MACE-MPA-0 calculations in MACE gave the shear modulus and maximum zone-centre phonon frequency without LO shift listed here for 7 crystals that contain cobalt. Mean atomic masses were taken from the formulas and were not a result of the calculations.

| crystal | shear modulus (GPa) | mean atomic mass (u) | max. phonon at Γ, no LO shift (cm⁻¹) |
|---|---|---|---|
| CoIrRuSi6 (I4mm) | 30.7 | 57.86 | 344.57 |
| Al3Co (P-3m1) | 40.0 | 34.97 | 279.89 |
| Fe2CoPd (Amm2) | 54.4 | 69.26 | 211.74 |
| Ga2Fe3Co3Ni2 (P4mm) | 77.1 | 60.12 | 244.88 |
| Co2NiCu2 (Imm2) | 81.6 | 60.73 | 249.56 |
| Co3Cu (C2/m) | 88.2 | 60.09 | 260.39 |
| Co3Pd (Pmmm) | 91.1 | 70.80 | 218.09 |

The maximum zone-centre phonon frequency without LO shift ranged from 211.74 cm⁻¹ for Fe2CoPd to 344.57 cm⁻¹ for CoIrRuSi6. A tendency showed between maximum zone-centre phonon frequency without LO shift and mean atomic mass: as one rose, the other mostly fell. The comparison of CoIrRuSi6 with Al3Co ran the other way. With 344.57 cm⁻¹ against 279.89 cm⁻¹, CoIrRuSi6 had the higher maximum zone-centre phonon frequency without LO shift, yet its mean atomic mass of 57.86 u was higher than the 34.97 u of Al3Co.